VASP was used with LAK to calculate minimum direct gaps. The calculations cover 6 crystals of space group Cm that contain sulfur. The table below gives the results. The structures used here come from a prior relaxation with r2SCAN. Mean atomic masses are taken from the chemical formulas. They are not outputs of the calculations.

```
crystal	minimum direct gap (eV)	mean atomic mass (u)
K2Na2H4SeS3	3.610	25
Zn5PbSe3S3	2.401	72
Al2Se2S	2.097	49
Sn2Sb2Te3S2	0.375	103
Ge2Sb2S5	0.469	61
ZnCd5Se5S	1.498	88
```

- The minimum direct gap ranges from 0.375 eV for Sn2Sb2Te3S2 to 3.610 eV for K2Na2H4SeS3.
- Sorting by minimum direct gap gives a rough picture of the mean atomic mass. Crystals with a larger minimum direct gap mostly have a lower mean atomic mass.
- The tendency does not hold for every pair. For Zn5PbSe3S3, the minimum direct gap is larger than for Al2Se2S (2.401 eV and 2.097 eV), but the mean atomic mass is higher (72 u and 49 u).